## Computed band gaps for crystals of space group I-4 that contain selenium

We calculated the band gaps of 7 crystals of space group I-4 that contain selenium with WC, using GPAW, and collected the results in the table. All structures had first been relaxed with a separate method, PBE. Unlike the other columns, the mean atomic mass comes from the chemical formula, not from the calculations. Some of these crystals exist only on paper, and calculations like these do not show which of them can be made.

```
crystal,mean atomic mass (u),band gap (eV)
Mg2GeSe4,62.4,1.375
ZnAg2SiSe4,78.1,0.644
Hg2GeSe4,112.8,0.340
GaCuBSe4,65.7,0.000
MgHgGeSe4,87.6,0.725
TiSnSe4,80.4,0.455
GeSnSe4,84.5,1.422
```

The band gap does not follow the mean atomic mass in any clear way here. Take the 4 crystals that contain germanium. Their mean band gap is 0.966 eV, against 0.366 eV for the others. The largest band gap in the table belongs to GeSnSe4 (1.422 eV), the smallest to GaCuBSe4 (0.000 eV).